## Computed minimum direct gaps of crystals of space group P6_3/mmc

For 12 crystals of space group P6_3/mmc I calculated the minimum direct gaps with mBJ, running the calculations in VASP 6.6.1. The results are in the table that follows. All structures come from an earlier relaxation with r2SCAN. The column for mean atomic mass needs no calculation. It follows from the formula of each crystal.

\begin{tabular}{lrr}
\hline
crystal & mean atomic mass (u) & minimum direct gap (eV) \\
\hline
CaAgAs & 74.3 & 0.362 \\
MoN2 & 41.3 & 1.270 \\
Si & 28.1 & 1.739 \\
LiNbO2 & 33.0 & 1.889 \\
AlBiO3 & 56.8 & 2.958 \\
ScZn4InO7 & 41.0 & 3.013 \\
ScZn4AlO7 & 34.3 & 3.640 \\
HfPbO3 & 86.7 & 4.134 \\
LuGaO3 & 58.5 & 4.590 \\
ScGaO3 & 32.5 & 5.241 \\
LuAlO3 & 50.0 & 5.790 \\
C & 12.0 & 6.317 \\
\hline
\end{tabular}

The largest minimum direct gap in the table belongs to C, at 6.317 eV, and the smallest to CaAgAs, at 0.362 eV. Knowing the minimum direct gap of a crystal in this table tells me little about its mean atomic mass.